For 9 crystals that contain silicon, the formation energy and volume per atom were calculated with PET-OMat-S, using UPET. The results are given in the table below. The mean atomic masses are obtained from the formulas, not from the calculations.

\begin{tabular}{lrrrr}
\hline
crystal & structure & mean atomic mass (u) & formation energy (eV/atom) & volume per atom (Å³) \\
\hline
Hf2Si & I4/mcm & 128.35 & -0.74 & 18.706 \\
HfTa3Si4 & Pm & 104.21 & -0.53 & 15.775 \\
Pd2PtWSi4 & Pm & 88.01 & -0.41 & 15.138 \\
TiPdSi2 & Pmc2\_1 & 52.61 & -0.49 & 14.953 \\
NiPdRuSi6 & I4mm & 48.30 & -0.31 & 14.864 \\
TaW2Si3Ge3 & I4mm & 94.53 & -0.16 & 14.861 \\
Hf2SiN4 & Cc & 63.01 & -1.39 & 11.837 \\
Co8SiN & P-42m & 51.36 & 0.30 & 11.829 \\
ZrSi4GeN8 & I-4 & 27.73 & -0.89 & 11.026 \\
\hline
\end{tabular}

On the whole, a larger volume per atom goes together with a higher mean atomic mass in this table. One exception concerns TiPdSi2 and TaW2Si3Ge3. The volume per atom is larger for TiPdSi2 (14.953 Å³) than for TaW2Si3Ge3 (14.861 Å³), while the mean atomic mass of TiPdSi2, at 52.61 u, is lower than that of TaW2Si3Ge3, at 94.53 u. Similarly, NiPdRuSi6 and Hf2SiN4 do not conform. The volume per atom of NiPdRuSi6, 14.864 Å³, is larger than the 11.837 Å³ of Hf2SiN4. Even so, the mean atomic mass of NiPdRuSi6 (48.30 u) is lower than that of Hf2SiN4 (63.01 u). The mean volume per atom is 11.564 Å³ for the 3 crystals that contain nitrogen and 15.716 Å³ for the others.